Calculated maximum atomic spin moment and maximum gap near the Fermi level for point defects in crystals that contain potassium

Below you will find 9 point defects in crystals that contain potassium. Their maximum atomic spin moment and maximum gap near the Fermi level were calculated with PBE, and VASP was the program used.

| crystal | crystal structure | defect | max. spin moment of an atom (μB) | max. gap near the Fermi level (eV) |
|---|---|---|---|---|
| KBa4Sb3O | Fmmm | La-doped, cell of 36 atoms | 0.045 | 0.7 |
| K2BiSbO6 | R3 | Sn-doped, cell of 40 atoms | 0.098 | 1.5 |
| K6Si2O7 | P2_1/c | K vacancy (site 2 of 3), cell of 29 atoms | 0.117 | 3.6 |
| K3SbSe4 | R3c | Si-doped, cell of 32 atoms | 0.189 | 1.3 |
| KAgGeF6 | F-43m | Sb-doped, cell of 36 atoms | 0.220 | 1.6 |
| KNaLi2Se2 | P4mm | 25% P, +1% biaxial strain in the (001) plane | 0.294 | 1.5 |
| K4ZnP2 | R-3m | Zn vacancy, cell of 27 atoms | 0.320 | 0.5 |
| KI | rock salt | Se-doped, cell of 32 atoms | 0.479 | 3.2 |
| K3TaNb2O9 | P4mm | Nb vacancy (site 1 of 2), cell of 29 atoms | 0.579 | 1.2 |

Within this table, knowing the maximum gap near the Fermi level of a crystal does not help to predict its maximum atomic spin moment in any clear way.